Computed volume per atom and maximum atomic spin moment for a set of crystals that contain barium

Calculations with PBE in VASP 6.6.1 provide the volume per atom and maximum atomic spin moment of 10 crystals that contain barium, which are set out in the table below. The mean atomic mass listed in the table is not a result of the calculations but follows directly from the chemical formula.

```
crystal        structure  volume per atom (Å³)  mean atomic mass (u)  max. spin moment of an atom (μB)
BaTl4Ni             Pmma                  28.2                168.92                               0.0
BaMnBiAs          I4/mmm                  29.1                119.04                               3.7
BaZnFeAs2           Pnma                  22.5                 81.68                               2.4
BaMn9Sn4          I4/mcm                  17.7                 79.04                               3.0
Ba2CrSi3            Pnma                  26.7                 68.49                               3.1
Ba2Mn3Ga2Fe12       R-3m                  14.4                 65.74                               2.1
BaAl2Fe2            C2/c                  21.2                 60.60                               2.0
Ba2CeNbO6         P4/mmm                  16.2                 60.37                               0.3
BaZrFe2O6             R3                  12.7                 43.62                               3.7
BaSr3Mn4O12        P-6m2                  12.4                 40.60                               2.7
```

The mean atomic mass and the volume per atom broadly move together in this set, so that crystals with a higher mean atomic mass mostly show a larger volume per atom as well. BaTl4Ni runs against this tendency: its mean atomic mass of 168.92 u is higher than that of BaMnBiAs (119.04 u), yet its volume per atom, 28.2 Å³, is smaller than the 29.1 Å³ found for BaMnBiAs. Within this set, BaMnBiAs has the largest volume per atom, at 29.1 Å³, whereas BaSr3Mn4O12 has the smallest volume per atom, at 12.4 Å³.